# The ionisation energy and band gap of films with (001) faces

Each row of the table is one of 14 films with (001) faces, with its ionisation energy and band gap as obtained from HSE06@PBE calculations in GPAW 26.7.0. The crystal structures used here were relaxed beforehand with PBE.

```
crystal	crystal structure	film	ionisation energy (eV)	band gap (eV)
PbSe(001)	rock salt	18.6 Å	4.78	1.22
Si2Ge(001)	C2/m	11.5 Å, H-capped	4.91	1.60
SiGe(001)	Pmma	11.2 Å, H-capped	5.16	1.78
NaBiSe2(001)	Fd-3m	9.1 Å	5.21	1.85
Si(001)	C2/m	11.1 Å, H-capped	5.37	1.79
ZnP2(001)	P2_1/c	11.2 Å	5.59	0.86
SnSe2(001)	Fd-3m	11.1 Å	6.17	0.89
MgS(001)	rock salt	10.4 Å	6.27	3.96
KI(001)	rock salt	14.4 Å	6.42	4.80
Na4SnS4(001)	P-42_1c	14.0 Å	6.64	3.00
ZrO2(001)	I4_1/amd	13.5 Å	7.14	5.04
RbF(001)	rock salt	14.4 Å	7.44	6.76
ZrHfO4(001)	P2_1/c	10.8 Å	7.73	5.31
SnSiO4(001)	P2_1	9.4 Å	9.55	4.28
```

The band gap ranges from 0.86 eV for ZnP2(001) to 6.76 eV for RbF(001). The band gap mostly follows the ionisation energy, so that a higher ionisation energy tends to come with a larger band gap. This does not hold for ZnP2(001) and Si2Ge(001). Although ZnP2(001) has the higher ionisation energy of the two (5.59 eV against 4.91 eV), its band gap is smaller, at 0.86 eV against 1.60 eV. The 3 crystals that contain oxygen have a mean band gap of 4.88 eV, against 2.59 eV for the rest.